Calculated Fermi velocity and density of states near the Fermi level of crystals of space group P6/mmm

Using GPAW with LDA, we computed Fermi velocity and density of states near the Fermi level for 6 crystals of space group P6/mmm. The values follow. All crystal structures had been relaxed with PBE before these calculations. The column of mean atomic mass needs no calculation, since the formula fixes it.

| crystal | mean atomic mass (u) | mean Fermi velocity (×10⁵ m/s) | DOS within 0.2 eV of the Fermi level (states/eV per atom) |
|---|---|---|---|
| Zr | 91 | 3.17 | 1.0 |
| PtGe2 | 113 | 5.67 | 0.7 |
| BaSi2 | 64 | 5.46 | 0.6 |
| BaSb2 | 127 | 4.98 | 0.6 |
| Zn2Bi | 113 | 11.24 | 0.4 |
| InH2Cl | 38 | 9.95 | 0.2 |

With 1.0 states/eV per atom, Zr tops the table in density of states near the Fermi level. At the bottom is InH2Cl, with 0.2 states/eV per atom. Where the density of states near the Fermi level is higher, the Fermi velocity is usually lower. An exception: PtGe2 has the higher density of states near the Fermi level (0.7 states/eV per atom against 0.6 states/eV per atom for BaSb2) but a higher Fermi velocity (5.67 ×10⁵ m/s against 4.98 ×10⁵ m/s).